## Crystals of space group Imm2: calculated mean nearest-neighbour distance, Fermi velocity and band gap

What follows is a table of 6 crystals of space group Imm2 with their mean nearest-neighbour distance, Fermi velocity and band gap, each value calculated with PBEsol in Quantum ESPRESSO.

```
crystal  mean nearest-neighbour distance (Å)  mean Fermi velocity (×10⁵ m/s)  band gap (eV)
NbNiPt                                 2.672                            4.52            0.0
TiWSi2                                 2.563                            5.25            0.0
NiCuRu                                 2.518                            2.08            0.0
CrCoCu                                 2.431                            2.50            0.0
TaMoN2                                 2.170                            5.08            0.0
TiTaN2                                 2.169                            2.56            0.0
```

Of all the crystals in the table, NbNiPt has the largest mean nearest-neighbour distance, at 2.672 Å, while TiTaN2 has the smallest, at 2.169 Å. As far as this table goes, the Fermi velocity shows no clear dependence on the mean nearest-neighbour distance. With a mean nearest-neighbour distance of 2.170 Å, TaMoN2 is almost level with TiTaN2 at 2.169 Å, but the Fermi velocity is 5.08 ×10⁵ m/s for TaMoN2 and 2.56 ×10⁵ m/s for TiTaN2.